The table lists distance to the site's neighbours and maximum gap near the Fermi level for 13 point defects in crystals that contain aluminium, calculated with PBEsol in VASP.

| crystal | crystal structure | defect | mean distance to neighbours (Å) | max. gap near the Fermi level (eV) |
|---|---|---|---|---|
| Al6GaN7 | R3m | 4.17% Si | 1.7965 | 2.460 |
| LaYAl2O6 | R32 | Sr-doped, cell of 40 atoms | 2.4621 | 4.478 |
| AlGa2P3 | P3m1 | Si-doped, cell of 24 atoms | 2.2863 | 1.186 |
| AlN | wurtzite | Mg-doped, cell of 36 atoms | 2.0393 | 3.880 |
| Al2AsP | P-4m2 | Si-doped, cell of 32 atoms | 2.4470 | 0.883 |
| AlSb | wurtzite | Sn-doped, −0.75% biaxial strain in the (0001) plane, cell of 36 atoms | 2.6294 | 0.945 |
| GaAlN2 | P3m1 | Zn-doped, cell of 32 atoms | 2.0008 | 2.608 |
| Al2GaP3 | P3m1 | 25% Ge | 2.3868 | 1.034 |
| Al3InO6 | Cm | 16.7% N | 2.0663 | 2.812 |
| AlBAs2 | P-4m2 | 8.33% Si | 2.3545 | 0.232 |
| GaAlP2 | R3m | Cd-doped, cell of 32 atoms | 2.4964 | 1.213 |
| AlGaInN3 | P3m1 | 5.56% C | 1.9746 | 0.815 |
| AlP | zinc blende | 3.7% Br | 2.7142 | 1.450 |

Sorting by distance to the site's neighbours gives no recognizable pattern in maximum gap near the Fermi level. AlP with 3.7% Br has the largest distance to the site's neighbours in the table, 2.7142 Å, and Al6GaN7 with 4.17% Si the smallest, 1.7965 Å. Mean distance to the site's neighbours: 1.9528 Å for the 4 entries that contain nitrogen, 2.4270 Å for the rest. The distance to the site's neighbours barely differs between Sr-doped LaYAl2O6 (2.4621 Å) and Si-doped Al2AsP (2.4470 Å). The maximum gap near the Fermi level does: 4.478 eV against 0.883 eV.